I ran SCAN calculations in VASP for 10 crystals that contain fluorine, and the table collects the resulting minimum direct gaps. Before these calculations, the structures had been relaxed with a different method, PBEsol. The average atomic mass is just a consequence of the composition, so it is not an output of the calculations.

| crystal | structure | mean atomic mass (u) | minimum direct gap (eV) |
|---|---|---|---|
| Pb3IF5 | Cmc2_1 | 93.7 | 3.9 |
| Ba4P2ClF | C2/m | 83.2 | 1.3 |
| BaPbF6 | R-3m | 57.3 | 3.6 |
| K2PbF4 | I4/mmm | 51.6 | 3.9 |
| AlTlF4 | I4/mcm | 51.2 | 4.6 |
| Rb2MgZnF6 | P4/mmm | 37.5 | 6.8 |
| Li2AgF3 | P-3m1 | 29.8 | 2.8 |
| KF | rock salt | 29.0 | 6.9 |
| NaF | rock salt | 21.0 | 7.0 |
| Na4LiF5 | R-3m | 19.4 | 7.2 |

Crystals with a higher mean atomic mass tend to have a smaller minimum direct gap, though this is a tendency rather than a strict rule. Pb3IF5 goes against this. Its mean atomic mass is higher than that of Li2AgF3 (93.7 u against 29.8 u), yet its minimum direct gap is larger (3.9 eV against 2.8 eV). The minimum direct gap is largest for Na4LiF5, with 7.2 eV, and smallest for Ba4P2ClF, with 1.3 eV.